**Computed minimum optical phonon frequency and band gap of crystals of three elements**

The table lists minimum optical phonon frequency and band gap for 17 crystals of three elements. All values were calculated with PBEsol in VASP.

```
crystal      structure  min. optical phonon at Γ (cm⁻¹)  band gap (eV)
CdPbO3            R-3c                             -169            0.0
BaSrO4            Cmmm                             -129            2.4
Ti3AlGe          Pm-3m                             -124            0.0
K5NaSe3          P-62m                              -33            1.2
CdHg4Te5           R3m                               17            0.0
Mg7ZnSe8          Cmmm                               59            0.9
Ga2PN           Pmn2_1                               61            0.0
Al3In2P5          Imm2                               64            1.5
ZrAlPd2        Heusler                               70            0.0
BaMg2Tl        Heusler                               70            0.0
SrPtSb           P-6m2                               75            0.0
MgCdO2            Pmmn                               94            1.0
Mg2CdN2          P-3m1                              103            0.5
BaSrF4          P4/mmm                              107            6.4
ZrGeO4              Pc                              108            3.5
Mg4SnN4          P-43m                              191            0.7
NiRuSi    half-Heusler                              222            0.0
```

The minimum optical phonon frequency is highest for NiRuSi and lowest for CdPbO3, at 222 cm⁻¹ and -169 cm⁻¹ respectively. The minimum optical phonon frequency and the band gap of these crystals vary independently, as far as the table shows. BaSrF4 and ZrGeO4 have nearly the same minimum optical phonon frequency, 107 cm⁻¹ and 108 cm⁻¹, but clearly different band gaps, 6.4 eV and 3.5 eV. In the table, phonon frequencies below zero are imaginary frequencies written as negative numbers. Where they appear, the structure is not stable as given.